# Calculated lattice parameter c, lattice parameter b and density, crystals of space group C222 that contain silicon

Here we collect lattice parameter c, lattice parameter b and density of 7 crystals of space group C222 that contain silicon, each value calculated with rSCAN using VASP.

```
crystal    c (Å)  b (Å)  density (g/cm³)
WMo2Si6   6.5812  7.943              7.5
Si2CO6    5.2355  8.090              2.6
Ta2NbSi6  6.5635  8.301              7.9
Si2GeO6   5.6602  9.044              2.8
TiSi2O6   5.8036  9.409              2.4
Si2SnO6   5.8541  9.539              3.1
HfSi2O6   5.9597  9.808              3.6
```

We see a general tendency for a higher density to go with a larger lattice parameter c. Not every pair follows the pattern. For Si2CO6 and TiSi2O6, the densities are 2.6 g/cm³ and 2.4 g/cm³, so Si2CO6 has the higher density, yet the lattice parameters c are 5.2355 Å and 5.8036 Å, and the lattice parameter c of Si2CO6 is the smaller one.